# The band gaps of crystals of space group R-3c

This table holds calculated values, not measured ones: the band gaps of 11 crystals of space group R-3c, obtained with mBJ in VASP. The geometries were fixed in advance by a relaxation with r2SCAN, and these calculations used them as they were. The mean atomic mass is given by the formula and does not depend on the calculations.

| crystal | mean atomic mass (u) | band gap (eV) |
|---|---|---|
| ZnSe3C | 62.9 | 0.7 |
| In2O3 | 55.5 | 3.2 |
| LiNbO3 | 29.6 | 3.3 |
| MgGeO3 | 29.0 | 4.5 |
| MnCO3 | 23.0 | 4.5 |
| InBO3 | 34.7 | 4.9 |
| CdCO3 | 34.5 | 5.5 |
| MgSiO3 | 20.1 | 6.1 |
| YAlO3 | 32.8 | 6.1 |
| ZnCO3 | 25.1 | 6.1 |
| MgCO3 | 16.9 | 7.4 |

- A larger band gap usually goes with a lower mean atomic mass here.
- YAlO3 and MnCO3 go against this: with 6.1 eV against 4.5 eV, YAlO3 has the larger band gap, while its mean atomic mass (32.8 u) is higher than that of MnCO3 (23.0 u).
- For MgCO3 7.4 eV, MgSiO3 6.1 eV, MgGeO3 4.5 eV, where one element is replaced by the next heavier member of its group, the band gap goes down every time.
- The mean band gap is 6.0 eV for the 3 crystals that contain magnesium and 4.3 eV for all other crystals here.